The longitudinal speed of sound, elastic constant C12, shear modulus and Fermi velocity shown here for 6 crystals that contain silicon come from PBEsol calculations run in the unnamed code.

| crystal | structure | longitudinal speed of sound (km/s) | C12 (GPa) | shear modulus (GPa) | mean Fermi velocity (×10⁵ m/s) |
|---|---|---|---|---|---|
| FeCoRuSi | F-43m | 6.62 | 198.02 | 101.03 | 3.1 |
| TaNiSi | half-Heusler | 5.54 | 151.52 | 79.34 | 3.9 |
| CrCoRuSi | F-43m | 6.58 | 237.61 | 79.22 | 2.0 |
| MnFePdSi | F-43m | 6.07 | 183.88 | 70.68 | 4.2 |
| HfNbSi2 | R-3m | 5.31 | 81.81 | 57.55 | 4.0 |
| HfWSi | P3m1 | 4.15 | 117.82 | 36.85 | 3.6 |

The highest longitudinal speed of sound in the table belongs to FeCoRuSi (6.62 km/s), the lowest to HfWSi (4.15 km/s). As a rule, a higher longitudinal speed of sound goes with a higher elastic constant C12 in this table, though not in every case. Compared with CrCoRuSi, FeCoRuSi has the higher longitudinal speed of sound (6.62 km/s against 6.58 km/s), yet its elastic constant C12, at 198.02 GPa against 237.61 GPa, is lower.